## Table of elastic constant C12, formation energy and elastic constant C33 for crystals that contain lithium

For 6 crystals that contain lithium, the elastic constant C12, formation energy and elastic constant C33 were calculated with PET-OMat-S using UPET. The values are given below.

| crystal | structure | C12 (GPa) | formation energy (eV/atom) | C33 (GPa) |
|---|---|---|---|---|
| LiFe3Co3Ge4 | R3m | 98.9 | -0.1795 | 266 |
| Li3Cu5 | P3m1 | 68.4 | 0.0102 | 130 |
| Li2VS2 | P-4m2 | 34.8 | -0.9616 | 48 |
| Li4InAgPb2 | R-3m | 23.5 | -0.2688 | 70 |
| NaLiSe2 | P6_3/mmc | 22.1 | -0.8515 | 51 |
| Li3Mn | P4/mmm | -7.4 | 0.2663 | 31 |

On the whole, elastic constant C12 increases along with elastic constant C33: where the elastic constant C33 is higher, the elastic constant C12 is usually higher too. Exceptions exist, such as Li4InAgPb2 compared with Li2VS2. The elastic constant C33 of Li4InAgPb2 (70 GPa) is higher than that of Li2VS2 (48 GPa), but its elastic constant C12 (23.5 GPa) is lower than 34.8 GPa. Of all entries, LiFe3Co3Ge4 has the highest elastic constant C12, at 98.9 GPa, while Li3Mn has the lowest elastic constant C12, at -7.4 GPa.